### Ionisation energy and electron affinity computed for films that contain oxygen

For 11 films that contain oxygen, ionisation energy and electron affinity were calculated with r2SCAN using the unnamed plane-wave code and are tabulated below. Structures were relaxed beforehand with PBEsol.

| crystal | crystal structure | film | ionisation energy (eV) | electron affinity (eV) |
|---|---|---|---|---|
| HfVO4(001) | P2_1 | 9.9 Å | 2.94 | 2.8 |
| NaCoO2(11-20) | R-3m | 8.7 Å | 3.51 | 3.0 |
| CuBiTeO(100) | P4/nmm | 4.0 Å | 3.71 | 3.6 |
| ScGa2InO6(100) | – | 13 Å, Sc at the surface | 6.73 | 3.7 |
| Li10V3Al5Co2O20(100) | – | 10 Å, Co at the surface | 3.92 | 3.8 |
| Cu2O(111) | Pn-3m | 7.3 Å | 4.86 | 4.1 |
| ZnCuO2(110) | – | 8 Å, Cu at the surface | 4.69 | 4.6 |
| InCuO2(11-20) | R3m | 6.9 Å | 4.70 | 4.7 |
| Zn3CdO4(11-20) | P3m1 | 8.2 Å | 6.04 | 4.7 |
| ZnGeO3(11-20) | R-3 | 5.0 Å | 7.37 | 4.8 |
| TiNiO3(0001) | R-3 | 13.6 Å | 7.47 | 6.9 |

Crystals with a larger electron affinity mostly have a higher ionisation energy. The trend does not hold for ZnCuO2(110) and ScGa2InO6(100). ZnCuO2(110) has the larger electron affinity, 4.6 eV against 3.7 eV, but its ionisation energy is lower, 4.69 eV against 6.73 eV. At 6.9 eV, the electron affinity of TiNiO3(0001) is the largest electron affinity in the table. At 2.8 eV, that of HfVO4(001) is the smallest electron affinity.